Calculated band gaps for 8 crystals that contain oxygen follow. Method: PBE+D3(BJ), program: Quantum ESPRESSO 7.5. Before this step, each structure was relaxed with PBEsol. Atomic masses were taken from the formulas. They are not calculation output.

```
crystal,structure,band gap (eV),mean atomic mass (u)
Al3GaO6,R3,4.889,24.67
MgZnO2,R-3m,2.678,30.42
CsNaH2O2,Pm,2.604,31.65
MgZnO2,Pmmn,2.449,30.42
AlInO3,P6_3/mmc,2.389,37.96
KCuO2,Cmcm,0.998,33.66
RbNaO,P4/nmm,0.890,41.49
ZnCdO2,P4/mmm,0.000,52.45
```

At the top of the band gap range is Al3GaO6 with 4.889 eV. At the bottom is ZnCdO2 with 0.000 eV. Crystals with a larger band gap mostly have a lower mean atomic mass. CsNaH2O2 and MgZnO2 (Pmmn) break the pattern. Band gap: 2.604 eV for CsNaH2O2, 2.449 eV for MgZnO2 (Pmmn). Mean atomic mass: 31.65 u for CsNaH2O2, 30.42 u for MgZnO2 (Pmmn), so the mean atomic mass of CsNaH2O2 is higher.